Results for crystals of space group P3m1 that contain phosphorus: minimum direct gaps

For 8 crystals of space group P3m1 that contain phosphorus, the minimum direct gaps were calculated with HSE06+D3(BJ) using VASP 6.6.1, and the results are collected in the table below. The geometries come from an earlier relaxation with PBEsol. Unlike the other columns, the mean atomic mass was not calculated. It is fixed by the formula of each crystal.

| crystal | minimum direct gap (eV) | mean atomic mass (u) |
|---|---|---|
| GaInSbP | 0.68 | 84.32 |
| GaIn3P4 | 1.36 | 67.26 |
| GaInP2 | 1.51 | 61.62 |
| Ga2AsP | 1.70 | 61.34 |
| Al3As2P | 3.01 | 43.63 |
| Al2GaAsP2 | 2.61 | 43.43 |
| Al2AsP | 2.72 | 39.96 |
| Al3AsP2 | 3.26 | 36.30 |

On the whole, the minimum direct gap is smaller where the mean atomic mass is higher. Compare Al3As2P with Al2GaAsP2: Al3As2P has the higher mean atomic mass (43.63 u against 43.43 u) but the larger minimum direct gap (3.01 eV against 2.61 eV). The 4 crystals that contain aluminium have a mean minimum direct gap of 2.90 eV, compared with 1.31 eV for the others. Al3AsP2 has the largest minimum direct gap in the table, at 3.26 eV, whereas the smallest minimum direct gap belongs to GaInSbP, at 0.68 eV.